Here we look at 16 films with (100) faces. For each one the table gives work function and density of states near the Fermi level, calculated with LDA using VASP. Before these calculations, each structure had been relaxed with PBE.

| crystal | crystal structure | film | work function (eV) | DOS within 0.2 eV of the Fermi level (states/eV per atom) |
|---|---|---|---|---|
| W2Mo(100) | C2/m | 19.1 Å | 4.34 | 0.763 |
| CoNi2Si6(100) | I4/mmm | 7.6 Å | 5.12 | 0.271 |
| W3Mo2(100) | C2/m | 19.5 Å | 4.60 | 0.696 |
| Al3In(100) | I4/mmm | 8.4 Å | 4.41 | 0.465 |
| Si2Ge3Pb(100) | I-4m2 | 8.2 Å | 4.77 | 0.372 |
| NiPdB(100) | Pmn2_1 | 6.1 Å | 5.23 | 0.570 |
| W2Mo3(100) | C2/m | 12.9 Å | 4.43 | 0.755 |
| Al4CuRu(100) | I422 | 12.0 Å | 4.33 | 0.515 |
| W5Si5Ge3Sn2(100) | – | 8 Å, Sn at the surface | 4.79 | 0.554 |
| TiAl2Ni(100) | I4/mmm | 4.3 Å | 4.43 | 1.157 |
| RuMoN2(100) | Pnnm | 4.9 Å | 5.22 | 0.721 |
| CaMnSi(100) | P4/nmm | 5.9 Å | 3.36 | 0.894 |
| TiAl4(100) | C2/m | 3.6 Å | 4.58 | 1.103 |
| TaSiAs(100) | P4/nmm | 8.8 Å | 4.85 | 0.513 |
| TiSi(100) | Pnma | 9.8 Å | 3.28 | 0.596 |
| Rh5Ir(100) | – | 13 Å, Rh at the surface | 5.48 | 1.425 |

The work function is largest for Rh5Ir(100) (5.48 eV) and smallest for TiSi(100) (3.28 eV). We find no clear trend connecting work function and density of states near the Fermi level for these crystals. The work function alone does not fix the density of states near the Fermi level. Al3In(100) and TiAl2Ni(100) have a similar work function, 4.41 eV and 4.43 eV, and still a clearly different density of states near the Fermi level, 0.465 states/eV per atom and 1.157 states/eV per atom.